Using LAMMPS 22 Jul 2025 and EAM, we obtained the volume per atom and density of 12 crystals of space group I4/mmm, listed in the table that follows. The mean atomic mass is not produced by the calculations but is fixed by the formula.

| crystal | volume per atom (Å³) | density (g/cm³) | mean atomic mass (u) |
|---|---|---|---|
| Au5Pd3 | 16.113 | 16.80 | 163.01 |
| CuPt2 | 13.575 | 18.50 | 151.24 |
| AuPd3 | 15.270 | 14.03 | 129.06 |
| Ag8Au | 17.001 | 11.50 | 117.77 |
| Cu2Pb | 17.846 | 10.37 | 111.43 |
| AgPd3 | 15.162 | 11.70 | 106.78 |
| CuPd3 | 14.108 | 11.26 | 95.70 |
| Al6CuPt2 | 16.945 | 6.70 | 68.40 |
| TaAl3 | 16.836 | 6.46 | 65.47 |
| Ni2Cu | 11.339 | 8.83 | 60.31 |
| Co3Cu | 11.289 | 8.84 | 60.09 |
| FeCo2 | 11.273 | 8.53 | 57.90 |

As a rule, though not a strict one, the mean atomic mass increases along with the density. Compare Co3Cu and Al6CuPt2. Co3Cu has the higher density, 8.84 g/cm³ against 6.70 g/cm³, yet the mean atomic mass of Co3Cu, at 60.09 u, is lower than the 68.40 u of Al6CuPt2. Comparing Al6CuPt2 with Co3Cu, the first has heavier atoms but still the lower density. This follows from the room its atoms occupy, 16.945 Å³ per atom rather than 11.289 Å³.